**Calculated band gap and electron affinity of films that contain arsenic**

The 6 films that contain arsenic considered here were each calculated with PBE0, using the unnamed code, and their band gap and electron affinity are collected in the table. The calculations were performed on structures that had been relaxed with PBE beforehand.

```
crystal,crystal structure,film,band gap (eV),electron affinity (eV)
Ga2InAs2P(11-20),P3m1,4.1 Å,2.992,3.1
Al2Ga3SbAs4(010),Imm2,8.3 Å,2.126,3.5
Ga5As2P3(11-20),R3m,7.9 Å,2.510,3.5
Ga4SbAsP2(11-20),R3m,10.2 Å,1.898,3.6
Al2Ga2SbAs3(11-20),R3m,10.4 Å,1.842,3.8
InAs(110),zinc blende,6.6 Å,1.760,3.9
```

The data suggest an inverse tendency: where the band gap is larger, the electron affinity is usually smaller. InAs(110) shows the largest electron affinity in the set, 3.9 eV, while the smallest electron affinity, 3.1 eV, is found for Ga2InAs2P(11-20).